Below are 8 crystals that contain zirconium. For each, effective hole mass, band gap and effective electron mass were calculated with AM05, using VASP. The structures used here come from a relaxation with PBE. That step came first.

| crystal | structure | hole mass (mₑ) | band gap (eV) | electron mass (mₑ) |
|---|---|---|---|---|
| Zr2Sn3O10 | Cmmm | 1.8 | 2.17 | 0.39 |
| ZrGe3Sn2O9 | P-3m1 | 1.8 | 2.02 | 0.47 |
| Zr2HfSiO8 | Pmm2 | 1.5 | 1.65 | 0.41 |
| Sr3ZrSn2O9 | P-3m1 | 1.2 | 2.79 | 0.33 |
| ZrSn3S8 | R-3m | 1.0 | 0.61 | 0.48 |
| Ba2ZrHfSO5 | Imma | 0.9 | 2.41 | 0.51 |
| Zr2HfO6 | P-3m1 | 0.7 | 3.33 | 0.87 |
| BaZrAg2Te4 | Cmm2 | 0.6 | 1.30 | 0.51 |

A larger effective hole mass mostly goes with a smaller effective electron mass. ZrGe3Sn2O9 and Sr3ZrSn2O9 break the trend. The effective hole mass is larger for ZrGe3Sn2O9 (1.8 mₑ) than for Sr3ZrSn2O9 (1.2 mₑ). The effective electron mass is larger for ZrGe3Sn2O9 (0.47 mₑ) than for Sr3ZrSn2O9 (0.33 mₑ). Zr2HfO6 has the largest effective electron mass in the table, 0.87 mₑ. The smallest effective electron mass belongs to Sr3ZrSn2O9, with 0.33 mₑ.